Table of volume per atom and density: crystals that contain bromine

The following table gives volume per atom and density for 11 crystals that contain bromine. These are calculated values, obtained with UPET 0.3.1 at the PET-OMat-S+D3(BJ) level. Mean atomic masses are taken from the formulae rather than from the calculations. It should be borne in mind that some of these crystals exist only on paper, and the calculations do not establish whether all of them can be made.

```
crystal	mean atomic mass (u)	volume per atom (Å³)	density (g/cm³)
Bi4AsTe4Br (C2/m)	150.11	32.00	7.8
MoTe4Br (P-1)	114.38	28.78	6.6
LaSBr (P4/nmm)	83.62	25.26	5.5
BiSb3S4Br4 (Pm)	85.18	26.33	5.4
CsAuBr2Cl (Cm)	105.03	32.97	5.3
NbBiBr8 (C2/m)	94.11	32.51	4.8
HfBr4 (P-43m)	99.62	37.38	4.4
Rb2SnPbBr6 (P4/mmm)	97.63	40.08	4.0
Na2BrCl (R-3m)	40.33	23.62	2.8
Sc2PBrCl2 (P2/m)	45.28	27.06	2.8
Li4BrCl3 (Pm-3m)	26.75	16.85	2.6
```

There is a general tendency for the volume per atom to be larger where the mean atomic mass is higher. This does not hold for every pair. Bi4AsTe4Br has the higher mean atomic mass (150.11 u against 97.63 u for Rb2SnPbBr6), yet its volume per atom is smaller: 32.00 Å³ against 40.08 Å³. The volume per atom ranges from 16.85 Å³ for Li4BrCl3 to 40.08 Å³ for Rb2SnPbBr6.